For 13 crystals that contain titanium I ran PBEsol calculations in VASP 6.6.1. The table gives the resulting densities of states at the Fermi level. The structures were relaxed beforehand with PBE. The mean atomic mass is not computed. I derived it from the formula.

| crystal | DOS at the Fermi level (states/eV per atom) | mean atomic mass (u) |
|---|---|---|
| Sr2TiRuO6 (I4/m) | 0.23 | 42.0 |
| TiGe (P6_3/mmc) | 0.25 | 60.2 |
| TiRuPb2O6 (I4/m) | 0.26 | 65.9 |
| TiAlBi2O6 (P4/mmm) | 0.30 | 58.9 |
| Y2TiAlO6 (P4/mmm) | 0.32 | 34.9 |
| Sc2TiAlO6 (P4/mmm) | 0.34 | 26.1 |
| Ti5CN4 (I4/m) | 0.38 | 30.7 |
| ZrTi2N3 (Immm) | 0.43 | 38.2 |
| Ti6Si2B (P-62m) | 0.61 | 39.4 |
| Ti2CuAg (P4mm) | 0.61 | 66.8 |
| TiWO4 (Cmmm) | 0.63 | 49.3 |
| TiVSi2 (Cmmm) | 0.66 | 38.7 |
| Ti2NiSn (Ama2) | 0.91 | 68.3 |

In this table the density of states at the Fermi level does not follow the mean atomic mass in any clear way.